Substitution energy, distance to the site's neighbours and density of states near the Fermi level of point defects in crystals that contain hafnium

The table lists the substitution energy, distance to the site's neighbours and density of states near the Fermi level of 11 point defects in crystals that contain hafnium. All values were calculated with PBEsol in VASP 6.6.1.

| crystal | crystal structure | defect | substitution energy (eV) | mean distance to neighbours (Å) | DOS within 0.4 eV of the Fermi level (states/eV per atom) |
|---|---|---|---|---|---|
| ZrHfCN | R3m | P-doped, cell of 32 atoms | 3.147 | 2.4364 | 0.260 |
| HfTi3Be4Si4 | P2/m | Ta-doped, cell of 24 atoms | 0.567 | 2.6707 | 0.263 |
| Zr3HfN4 | Pm-3m | Nb-doped, cell of 32 atoms | 1.407 | 2.3053 | 0.298 |
| HfTiCN | R3m | P-doped, cell of 28 atoms | 1.242 | 2.3916 | 0.306 |
| HfNb2CN2 | P-3m1 | B-doped, cell of 24 atoms | 0.109 | 2.2163 | 0.346 |
| HfAl2 | P6_3/mmc | Zr-doped, cell of 36 atoms | -0.294 | 3.1081 | 0.356 |
| HfTi3N4 | R-3m | Zr-doped, cell of 32 atoms | 0.206 | 2.1976 | 0.383 |
| Hf2Mo2C3 | R3m | Fe-doped, cell of 28 atoms | 0.546 | 1.9798 | 0.420 |
| HfW2 | cubic Laves | Mo-doped, cell of 24 atoms | 1.586 | 3.1316 | 0.470 |
| HfMoN2 | P-6m2 | Zr-doped, cell of 36 atoms | -0.041 | 2.2754 | 0.542 |
| ZrHf | WC type | Y-doped, −3% biaxial strain in the (0001) plane, cell of 36 atoms | 0.459 | 3.1470 | 1.100 |

The distance to the site's neighbours is largest for Y-doped ZrHf and smallest for Fe-doped Hf2Mo2C3. The distance to the site's neighbours and the substitution energy show no clear relation in this table. With almost equal distances to the site's neighbours (2.4364 Å and 2.3916 Å), P-doped ZrHfCN and P-doped HfTiCN still differ in substitution energy: 3.147 eV against 1.242 eV. Crystals that contain nitrogen (6 of them) have a mean distance to the site's neighbours of 2.3038 Å, compared with 2.8074 Å for the others.

All defects are neutral, and their energies refer to exchange of atoms with the pure elements.